This table holds calculated surface energy, mean nearest-neighbour distance, band gap and ionisation energy for 7 films with (001) faces that contain oxygen. The method was PBE, run in VASP.

| crystal | crystal structure | film | surface energy (J/m²) | mean nearest-neighbour distance (Å) | band gap (eV) | ionisation energy (eV) |
|---|---|---|---|---|---|---|
| ZnP2O6(001) | C2/c | 4.7 Å | 0.78 | 1.57 | 2.703 | 8.264 |
| MgSiO3(001) | C2/m | 11.1 Å | 1.46 | 1.70 | 2.553 | 6.065 |
| TiO2(001) | P4_2/mnm | 8.9 Å | 0.99 | 1.81 | 2.464 | 6.392 |
| MgHf2O5(001) | Cmcm | 10.5 Å | 1.61 | 1.97 | 3.560 | 5.430 |
| HfO2(001) | rutile | 4.9 Å | 2.24 | 2.00 | 2.527 | 4.756 |
| MgO(001) | rock salt | 8.5 Å | 0.90 | 2.11 | 3.522 | 5.236 |
| ScInO3(001) | C2/m | 6.6 Å | 0.66 | 2.12 | 2.479 | 6.423 |

Compare the ionisation energy with the surface energy. In most cases the crystal whose ionisation energy is higher has the lower surface energy. Compare MgSiO3(001) and MgO(001). MgSiO3(001) has the higher ionisation energy, 6.065 eV against 5.236 eV. But its surface energy, 1.46 J/m², is higher than the 0.90 J/m² of MgO(001). ZnP2O6(001) has the highest ionisation energy in the table, at 8.264 eV. HfO2(001) has the lowest ionisation energy, at 4.756 eV.